# Crystals of space group P-31m: transverse speed of sound, elastic constant C13 and elastic constant C44

The following transverse speed of sound, elastic constant C13 and elastic constant C44 values were obtained from UPET calculations with PET-OMat-S. The set comprised 10 crystals of space group P-31m.

| crystal | transverse speed of sound (km/s) | C13 (GPa) | C44 (GPa) |
|---|---|---|---|
| PdAs2O6 | 3.255 | 67 | 41.5 |
| SrNi2O6 | 2.788 | 70 | 51.0 |
| SrPt2O6 | 2.170 | 61 | 35.1 |
| Ti2N | 4.579 | 113 | 96.8 |
| Ni2Cu7 | 2.601 | 96 | 51.6 |
| SrPd2O6 | 2.519 | 60 | 35.2 |
| PbAs2O6 | 2.963 | 57 | 40.5 |
| CdAs2O6 | 3.227 | 61 | 36.6 |
| CdPb2Cl6 | 1.546 | 26 | 14.9 |
| CaAs2O6 | 3.719 | 50 | 42.2 |

Crystals with a higher elastic constant C44 generally had a higher elastic constant C13 as well. Against the tendency, CaAs2O6 shows a higher elastic constant C44 than SrPt2O6 (42.2 GPa vs. 35.1 GPa), while its elastic constant C13 is lower (50 GPa vs. 61 GPa). For SrNi2O6 70 GPa, SrPd2O6 60 GPa, SrPt2O6 61 GPa, with one element moving down its group, the elastic constant C13 followed no consistent trend.